The data set covers 8 crystals that contain oxygen. For each crystal it gives bulk modulus, band gap, elastic constant C33 and mean nearest-neighbour distance, calculated with LDA using VASP 6.6.1.

| crystal | structure | bulk modulus (GPa) | band gap (eV) | C33 (GPa) | mean nearest-neighbour distance (Å) |
|---|---|---|---|---|---|
| NaInO2 | R-3m | 110 | 2.1 | 155 | 2.2401 |
| Ba2TaFeO6 | P4/mmm | 148 | 0.0 | 147 | 2.1213 |
| SrNbTeO2 | P4/mmm | 112 | 0.0 | 173 | 2.3733 |
| AgNO3 | R-3c | 63 | 1.4 | 57 | 1.4775 |
| ScAlO3 | R3c | 203 | 4.7 | 261 | 1.8980 |
| ScZnAlO4 | R3m | 201 | 3.3 | 327 | 1.9081 |
| HfSiO4 | I-4m2 | 224 | 4.0 | 344 | 1.8176 |
| SiO2 | P4_12_12 | 9 | 5.5 | 40 | 1.6130 |

A higher bulk modulus tends to go with a higher elastic constant C33. Ba2TaFeO6 and NaInO2 run against this tendency. The bulk modulus of Ba2TaFeO6 is higher, at 148 GPa against 110 GPa. Yet its elastic constant C33 is lower, at 147 GPa against 155 GPa.